# Calculated effective electron mass, lattice parameter a and band gap of crystals of space group Pmm2 that contain sulfur

This table collects calculated effective electron mass, lattice parameter a and band gap for 9 crystals of space group Pmm2 that contain sulfur. All values come from PBEsol calculations carried out in Quantum ESPRESSO 7.5.

| crystal | electron mass (mₑ) | a (Å) | band gap (eV) |
|---|---|---|---|
| CaZnSO | 0.3 | 3.617 | 1.847 |
| MgZnSeS | 0.2 | 3.955 | 1.968 |
| Ca2Zn2SO3 | 0.3 | 3.243 | 1.265 |
| BeCdSeS | 0.2 | 3.748 | 1.476 |
| Ca2Zn2S3O | 0.3 | 3.555 | 1.587 |
| Zn4TeSe2S | 0.1 | 4.014 | 0.903 |
| Mg3ZnSeS3 | 0.2 | 3.980 | 2.523 |
| ZnCdSeS | 0.1 | 3.998 | 0.886 |
| Zn4TeSeS2 | 0.1 | 3.977 | 1.102 |

As a rule, though not without exceptions, the crystals whose effective electron mass is larger have the smaller lattice parameter a. One exception is Mg3ZnSeS3: its effective electron mass of 0.2 mₑ is larger than the 0.1 mₑ of Zn4TeSeS2, but its lattice parameter a, 3.980 Å, is larger than that of Zn4TeSeS2, 3.977 Å.